### Table of effective hole mass, effective electron mass and minimum direct gap: crystals of three elements

This table holds the effective hole mass, effective electron mass and minimum direct gap of 11 crystals of three elements, calculated with r2SCAN in GPAW. Unlike the other columns, the mean atomic mass follows directly from the formula.

```
crystal            hole mass (mₑ)  electron mass (mₑ)  mean atomic mass (u)  minimum direct gap (eV)
ZrHf3O8 (Pm-3m)              0.75                0.91                    63                     3.97
TaBiO4 (P-4m2)               0.83                0.87                    76                     1.60
Si3Sn2O10 (Imm2)             3.04                0.84                    32                     3.97
YBiO3 (P-3m1)                0.98                0.57                    69                     2.74
Sc3InN4 (C2/c)               0.61                0.44                    38                     1.54
Be4TeSe3 (P-43m)             0.34                0.32                    50                     2.51
Sc5InN6 (Cmmm)               0.51                0.31                    35                     0.93
GaAl3N4 (P3m1)               0.73                0.29                    26                     3.93
Mg2Zn3O5 (Imm2)              1.24                0.28                    32                     1.95
Ge7Te6Se (R3)                0.21                0.20                    97                     0.87
Ba2AgSb (Heusler)            0.22                0.18                   126                     0.82
```

The effective electron mass ranges from 0.18 mₑ for Ba2AgSb to 0.91 mₑ for ZrHf3O8. Sorting by effective electron mass roughly sorts by minimum direct gap too, since larger effective electron masses tend to come with larger minimum direct gaps.

One pair that does not fit is TaBiO4 (effective electron mass 0.87 mₑ, minimum direct gap 1.60 eV) and GaAl3N4 (effective electron mass 0.29 mₑ, minimum direct gap 3.93 eV). The effective electron mass of TaBiO4 is larger, and still its minimum direct gap is smaller. Averaged over the 5 crystals that contain oxygen, the effective electron mass is 0.69 mₑ. For the rest it is 0.29 mₑ.